Calculated with PBEsol in VASP, the volume per atom and formation energy of 11 crystals that contain niobium are summarized in the following table. The column of mean atomic masses follows from the composition alone and required no calculation.

| crystal | volume per atom (Å³) | mean atomic mass (u) | formation energy (eV/atom) |
|---|---|---|---|
| Ta4NbC5 (R-3m) | 10.97 | 87.7 | −0.666 |
| NbAlSiC (P-3m1) | 13.41 | 40.0 | −0.059 |
| Nb2NiPt (Pmm2) | 14.98 | 109.9 | −0.392 |
| TiNb (Pmmn) | 17.20 | 70.4 | 0.102 |
| ZrHf2NbO8 (I-42m) | 10.80 | 55.8 | −3.306 |
| NbAg (P4/mmm) | 16.77 | 100.4 | 0.229 |
| Zr2TiNbO8 (I-4) | 10.79 | 37.6 | −3.177 |
| Ti3Nb2CN4 (R3m) | 9.91 | 39.7 | −1.468 |
| TiNbSn2O6 (I4mm) | 12.91 | 47.4 | −2.209 |
| Nb5C2N3 (C2/m) | 10.72 | 53.1 | −1.008 |
| Nb3V2N5 (R-3m) | 9.70 | 45.1 | −1.179 |

Among the crystals listed, the largest volume per atom is found for TiNb, at 17.20 Å³, while Nb3V2N5 has the smallest, at 9.70 Å³. A higher formation energy is, for most entries, accompanied by a larger volume per atom. For Nb3V2N5 and ZrHf2NbO8, the trend does not hold: the formation energy is −1.179 eV/atom for Nb3V2N5 and −3.306 eV/atom for ZrHf2NbO8, whereas the volume per atom is 9.70 Å³ and 10.80 Å³, respectively, so the volume per atom of Nb3V2N5 is smaller. Of the crystals in the table, 3 contain nitrogen. Their mean volume per atom is 10.11 Å³, whereas that of the others is 13.48 Å³.